Calculated formation energy and density of states near the Fermi level of crystals of space group C2/m

The formation energy and density of states near the Fermi level of 14 crystals of space group C2/m were computed with rev-vdW-DF2. CP2K 2026.2 was used for all runs, and the table shows the results.

| crystal | formation energy (eV/atom) | DOS within 0.2 eV of the Fermi level (states/eV per atom) |
|---|---|---|
| NbPtSe2S2 | −0.580 | 0.58 |
| Ta2Mo3 | −0.114 | 0.56 |
| W2Mo3 | −0.003 | 0.55 |
| TaPtS4 | −0.804 | 0.55 |
| TaPtSe4 | −0.480 | 0.55 |
| PtMoTe4 | −0.058 | 0.54 |
| PtReS4 | −0.396 | 0.51 |
| NbSnTe4 | −0.230 | 0.45 |
| TiSnSe4 | −0.667 | 0.38 |
| TiNbAl6 | −0.414 | 0.33 |
| TiPtSe4 | −0.689 | 0.25 |
| GeSeS | −0.232 | 0.15 |
| B2AsN | −0.113 | 0.12 |
| B2SbN | 0.110 | 0.10 |

The data give no clear trend between the density of states near the Fermi level and the formation energy.